# Bulk modulus, Poisson's ratio and Debye temperature in crystals that contain iridium from calculations

This table lists the bulk modulus, Poisson's ratio and Debye temperature of 12 crystals that contain iridium. The values were calculated with PET-OMat-S in UPET.

<table>
<tr><th>crystal</th><th>bulk modulus (GPa)</th><th>Poisson's ratio</th><th>elastic Debye temperature (K)</th></tr>
<tr><td>KIrS2 (P-3m1)</td><td>69.02</td><td>0.2579</td><td>313</td></tr>
<tr><td>TiVIrMo (F-43m)</td><td>223.88</td><td>0.2972</td><td>420</td></tr>
<tr><td>NiPtIr2 (Pmmm)</td><td>277.57</td><td>0.3062</td><td>353</td></tr>
<tr><td>AgRhIr2 (P3m1)</td><td>210.59</td><td>0.3172</td><td>312</td></tr>
<tr><td>Ni3IrSi2Ge2 (Pm)</td><td>157.42</td><td>0.3230</td><td>377</td></tr>
<tr><td>Co2PdIrGe4 (Pm)</td><td>143.52</td><td>0.3293</td><td>321</td></tr>
<tr><td>V3Ir4W (Imm2)</td><td>275.42</td><td>0.3335</td><td>349</td></tr>
<tr><td>Ni3Pd2IrSi3 (Amm2)</td><td>195.28</td><td>0.3418</td><td>383</td></tr>
<tr><td>Cu5Ir3 (Cmm2)</td><td>197.91</td><td>0.3459</td><td>311</td></tr>
<tr><td>CrCoIrPb (F-43m)</td><td>148.21</td><td>0.3524</td><td>253</td></tr>
<tr><td>Ta2Ir (I4/mcm)</td><td>234.12</td><td>0.3634</td><td>259</td></tr>
<tr><td>Ir4SiGe (R-3m)</td><td>232.28</td><td>0.4289</td><td>203</td></tr>
</table>

When the Poisson's ratio is higher, the Debye temperature is usually lower. The trend does not hold for Ni3Pd2IrSi3 and KIrS2. Ni3Pd2IrSi3 has a Poisson's ratio of 0.3418, while KIrS2 has 0.2579. However, Ni3Pd2IrSi3 has a Debye temperature of 383 K, which is higher than the 313 K of KIrS2. The tendency also fails for V3Ir4W and AgRhIr2. V3Ir4W has a Poisson's ratio of 0.3335, while AgRhIr2 has 0.3172. So V3Ir4W has the higher Poisson's ratio. Its Debye temperature is higher, though, with 349 K against 312 K for AgRhIr2. Of all crystals in the table, Ir4SiGe has the highest Poisson's ratio, at 0.4289. KIrS2 has the lowest Poisson's ratio, at 0.2579.